Listed are 8 crystals that contain silicon with their minimum optical phonon frequency, mean nearest-neighbour distance and maximum zone-centre phonon frequency without LO shift, as calculated by MACE-MPA-0 in MACE 0.3.16.

| crystal | structure | min. optical phonon at Γ (cm⁻¹) | mean nearest-neighbour distance (Å) | max. phonon at Γ, no LO shift (cm⁻¹) |
|---|---|---|---|---|
| ZrTi2MoSi4 | C2/m | 58 | 2.517 | 391 |
| HfTi2SiO8 | Pmm2 | -109 | 1.898 | 793 |
| Ni6PtIrSi8 | Pm | 70 | 2.310 | 395 |
| Ni7PtSi6Ge2 | Pm | 73 | 2.317 | 391 |
| SmZnSi | P4/nmm | 87 | 2.757 | 274 |
| LiTbSi | half-Heusler | 182 | 2.711 | 398 |
| Nb2W2Si7Ge | Pm | 125 | 2.617 | 377 |
| Zr2InSi | P6_3/mmc | 62 | 2.743 | 360 |

The maximum zone-centre phonon frequency without LO shift and the mean nearest-neighbour distance tend to move in opposite directions, a higher maximum zone-centre phonon frequency without LO shift usually being accompanied by a smaller mean nearest-neighbour distance. The tendency does not hold for LiTbSi compared with Ni7PtSi6Ge2. With maximum zone-centre phonon frequency without LO shift values of 398 cm⁻¹ and 391 cm⁻¹, their mean nearest-neighbour distances are 2.711 Å and 2.317 Å, so the mean nearest-neighbour distance of LiTbSi is larger. At the ends of the range of the mean nearest-neighbour distance stand SmZnSi (2.757 Å) and HfTi2SiO8 (1.898 Å).

The phonon frequencies are tabulated with imaginary values shown as negative. Any such value implies that the structure, in this form, is not stable.